**Crystals that contain tin: elastic constant C13 and volume per atom**

Below you will find 12 crystals that contain tin, each with its elastic constant C13 and volume per atom as calculated in MACE with MACE-MPA-0+D3(BJ).

| crystal | C13 (GPa) | volume per atom (Å³) |
|---|---|---|
| Mg2SiSnO6 (R3) | 75.2 | 10.1 |
| Mg2TiSnO6 (R3) | 89.8 | 11.0 |
| MgZnSn2O6 (R3) | 95.8 | 11.5 |
| Sc2ZnSnO6 (P-6m2) | 117.5 | 12.3 |
| TiSnPb2O6 (P4mm) | 79.7 | 13.4 |
| Sr2HfSnO6 (P4/m) | 91.8 | 13.6 |
| LaTaSn2O6 (R-3) | 39.8 | 15.5 |
| ZnSnO2 (P4mm) | 6.5 | 16.5 |
| TiSn2Se3S3 (P3m1) | 7.3 | 22.5 |
| Sn5SeS9 (P3m1) | 11.4 | 22.6 |
| Sn5Se2S8 (P3m1) | 10.2 | 23.0 |
| TiSn3Se8 (P-3m1) | 4.1 | 24.8 |

TiSn3Se8 has the largest volume per atom in the table, at 24.8 Å³. The smallest volume per atom belongs to Mg2SiSnO6, at 10.1 Å³. There is a tendency for a larger volume per atom to go with a lower elastic constant C13. It is a tendency, not a strict rule. An example that does not fit is Sc2ZnSnO6, whose volume per atom of 12.3 Å³ is larger than the 10.1 Å³ of Mg2SiSnO6, while its elastic constant C13, at 117.5 GPa, is higher than the 75.2 GPa of Mg2SiSnO6.